# Defect formation energy, maximum shift of a host atom and outward shift of the neighbours for a set of point defects in crystals that contain oxygen

This table holds calculated values of the defect formation energy, maximum shift of a host atom and outward shift of the neighbours for 7 point defects in crystals that contain oxygen. All calculations used SevenNet-0 and were run in SevenNet 0.13.0.

```
crystal,crystal structure,defect,defect formation energy (eV),max. shift of a host atom (Å),mean outward shift of neighbours (Å)
HfTiO4,P2_1,"Hf vacancy, cell of 23 atoms",15.58,0.53,0.3
TiIrO4,Pmmm,"Ti vacancy (site 1 of 2), cell of 23 atoms",10.32,0.23,0.2
TiRuO4,P-42_1m,"Ti vacancy, cell of 23 atoms",8.93,0.30,0.2
Mg3Zn2CdO6,P3m1,"Mg vacancy (site 3 of 3), cell of 35 atoms",7.60,0.60,0.4
LaInO,P4/nmm,"In-on-La antisite, cell of 24 atoms",3.71,0.19,0.2
RhO2,P4_2/mnm,"Rh vacancy, cell of 23 atoms",2.36,0.12,0.1
Bi2SeO2,I4/mmm,"Se vacancy, cell of 24 atoms",1.58,0.14,0.0
```

The outward shift of the neighbours ranges from 0.0 Å for the Se vacancy in Bi2SeO2 to 0.4 Å for the Mg vacancy in Mg3Zn2CdO6. In most cases, the crystal with the larger outward shift of the neighbours also has the larger maximum shift of a host atom. Against the tendency, the maximum shift of a host atom of the Rh vacancy in RhO2 is smaller than that of the Se vacancy in Bi2SeO2 (0.12 Å against 0.14 Å), even though the Rh vacancy in RhO2 has the larger outward shift of the neighbours (0.1 Å against 0.0 Å). Only neutral defects are considered, and any atom added or removed is exchanged with its pure element.